Crystals with the zinc-blende structure: mean nearest-neighbour distance and maximum zone-centre phonon frequency without LO shift

The mean nearest-neighbour distance and maximum zone-centre phonon frequency without LO shift of 8 crystals with the zinc-blende structure are collected here. Each value is the result of a calculation with SCAN in GPAW 26.7.0.

| crystal | mean nearest-neighbour distance (Å) | max. phonon at Γ, no LO shift (cm⁻¹) |
|---|---|---|
| BP | 1.961 | 835 |
| SiGe | 2.401 | 419 |
| CdO | 2.190 | 329 |
| AlSb | 2.664 | 321 |
| TaGe | 2.502 | 250 |
| GaSb | 2.642 | 227 |
| InAs | 2.634 | 212 |
| InSb | 2.815 | 174 |

BP has the highest maximum zone-centre phonon frequency without LO shift in the table, 835 cm⁻¹. The lowest maximum zone-centre phonon frequency without LO shift belongs to InSb, at 174 cm⁻¹. In most pairs of crystals, the one with the larger mean nearest-neighbour distance has the lower maximum zone-centre phonon frequency without LO shift.

AlSb and InAs go against this. Although AlSb has the larger mean nearest-neighbour distance of the two (2.664 Å and 2.634 Å), its maximum zone-centre phonon frequency without LO shift of 321 cm⁻¹ is higher than the 212 cm⁻¹ of InAs. One element is exchanged down its group, and the maximum zone-centre phonon frequency without LO shift goes down with each exchange: AlSb 321 cm⁻¹, GaSb 227 cm⁻¹, InSb 174 cm⁻¹.